Results for crystals of space group Ama2 that contain selenium: formation energy, lattice parameter a and density

The table lists the formation energy, lattice parameter a and density of 11 crystals of space group Ama2 that contain selenium, all calculated with PET-OMat-S in UPET.

\begin{tabular}{lrrr}
\hline
crystal & formation energy (eV/atom) & a (Å) & density (g/cm³) \\
\hline
Ag2HgGeTe3Se & -0.1322 & 9.0334 & 6.20 \\
CdAg2SnTe2Se2 & -0.2288 & 8.8919 & 5.55 \\
CdAg2SnSe4 & -0.2829 & 8.8315 & 5.40 \\
CuAgHgGeSe4 & -0.1640 & 8.6845 & 6.07 \\
In2CuAgSe4 & -0.3931 & 8.4884 & 5.46 \\
Zn4TeSe2S & -0.6508 & 8.1745 & 4.98 \\
Cu2ZnSnSe4 & -0.3393 & 8.1276 & 5.42 \\
GaCuSiSe4 & -0.4050 & 8.1203 & 4.69 \\
ZrZnCu2Se4 & -0.6371 & 7.9855 & 5.71 \\
BeCu2SnSe4 & -0.3441 & 7.9123 & 5.33 \\
TiZnCu2Se2S2 & -0.6080 & 7.7237 & 4.61 \\
\hline
\end{tabular}

Crystals with a higher formation energy mostly have a larger lattice parameter a as well. An exception appears between BeCu2SnSe4 (formation energy −0.3441 eV/atom, lattice parameter a 7.9123 Å) and Zn4TeSe2S (formation energy −0.6508 eV/atom, lattice parameter an 8.1745 Å). The formation energy is higher for BeCu2SnSe4, but its lattice parameter a is smaller. At the top of the lattice parameter a range stands Ag2HgGeTe3Se with 9.0334 Å. At the bottom stands TiZnCu2Se2S2 with 7.7237 Å. Crystals that contain silver (5 in the table) reach a mean lattice parameter a of 8.7859 Å, compared with 8.0073 Å for the rest.